The calculations cover 17 crystals of space group C222_1. They were run with PBEsol in VASP. The table collects the resulting volume per atom, density and band gap. Mean atomic mass needs no calculation of the crystal. The formula fixes it.

```
crystal    mean atomic mass (u)  volume per atom (Å³)  density (g/cm³)  band gap (eV)
Fe3CoB4                    33.7                 7.756            7.218           0.00
LuSc2TaO7                  50.7                11.680            7.209           3.35
YGaSb2                    100.5                24.593            6.788           0.00
ScGaSb2                    89.5                22.779            6.528           0.00
Ti2SiGe3                   57.0                15.067            6.277           0.00
Li2HgGeO4                  43.9                12.607            5.780           1.53
Na2HgSiO4                  42.3                14.540            4.835           1.63
SnSe2                      92.2                34.220            4.475           0.72
CsLaSi4                    64.0                23.836            4.460           0.00
GeSe2                      76.9                29.650            4.304           1.01
AlGaInP3                   50.7                21.870            3.853           1.45
Na2ZnGeO4                  31.0                13.542            3.801           2.60
SiSe2                      62.0                27.968            3.682           1.80
Na2CdSiO4                  31.3                14.236            3.652           2.45
SnSiO4                     35.1                16.244            3.591           2.98
Na2ZnSiO4                  25.4                12.784            3.303           3.16
SiS2                       30.7                23.451            2.176           2.52
```

A higher mean atomic mass usually means a smaller band gap in this table. The link is a tendency, not an exact one. SiSe2 and Fe3CoB4 do not fit the tendency. SiSe2 has a higher mean atomic mass (62.0 u, against 33.7 u for Fe3CoB4). Its band gap is larger all the same (1.80 eV, against 0.00 eV). The series SiSe2 1.80 eV, GeSe2 1.01 eV, SnSe2 0.72 eV replaces one element by the next one down its group. The band gap goes down every time.